Density, band gap, volume per atom and lattice parameter c of crystals of space group I-42d that contain sulfur

Using GPAW, I obtained the density, band gap, volume per atom and lattice parameter c of 8 crystals of space group I-42d that contain sulfur at the LDA level. These calculated values are listed in the table.

\begin{tabular}{lrrrr}
\hline
crystal & density (g/cm³) & band gap (eV) & volume per atom (Å³) & c (Å) \\
\hline
GaAuS2 & 6.69 & 0.0 & 20.54 & 10.65 \\
GaCuS2 & 4.56 & 0.8 & 17.98 & 10.44 \\
SnS2 & 4.06 & 1.4 & 24.95 & 10.43 \\
CuBS2 & 4.28 & 1.6 & 13.44 & 8.97 \\
AlAgS2 & 4.11 & 1.8 & 20.09 & 10.41 \\
MgCdS2 & 3.66 & 2.1 & 22.76 & 11.38 \\
SiS2 & 2.46 & 2.6 & 20.75 & 8.64 \\
LiGaS2 & 3.03 & 3.0 & 19.28 & 10.22 \\
\hline
\end{tabular}

As a rule, though not without exception, a crystal with a higher density has a smaller band gap here. This does not hold for CuBS2 and SnS2. Although CuBS2 has the higher density (4.28 g/cm³ against 4.06 g/cm³), its band gap (1.6 eV) is larger than that of SnS2 (1.4 eV). The calculated band gap is smallest for GaAuS2, with 0.0 eV, and largest for LiGaS2, with 3.0 eV.

Compared with experiment, LDA typically yields slightly smaller volumes and thus slightly higher densities.